Crystals that contain germanium and their calculated mean nearest-neighbour distance and shear modulus

For each of 13 crystals that contain germanium, the workflow calculated the mean nearest-neighbour distance and shear modulus with MACE-MPA-0, using MACE 0.3.16. The results are collected in the following table.

```
crystal        structure  mean nearest-neighbour distance (Å)  shear modulus (GPa)
BaSrCu2Ge6          Amm2                                2.698                 20.5
La2AlPt4Si2Ge       P4mm                                2.660                 33.4
MnCd2Re5Ge4         Cmmm                                2.609                 56.0
Zr2Ti2Si3Ge           Pm                                2.546                 89.0
PtIrGe2           Pmn2_1                                2.503                 61.8
Si2GeSn            P-4m2                                2.483                 29.9
NiPd3Pt2Si2Ge         Pm                                2.425                 45.8
Mn2Cu4SiGeS8          Pm                                2.261                 25.1
Au2GeO2             C2/c                                2.039                 17.1
Cu2GeSnO4          P-3m1                                1.931                 29.8
Mg2GeO4            I-42d                                1.841                 39.4
Ge2N2O            Cmc2_1                                1.804                 50.5
TiSi2GeO8           Imm2                                1.803                152.5
```

No clear connection between the mean nearest-neighbour distance and the shear modulus can be seen in these results. Among all entries, BaSrCu2Ge6 shows the largest mean nearest-neighbour distance and TiSi2GeO8 the smallest mean nearest-neighbour distance, with values of 2.698 Å and 1.803 Å respectively.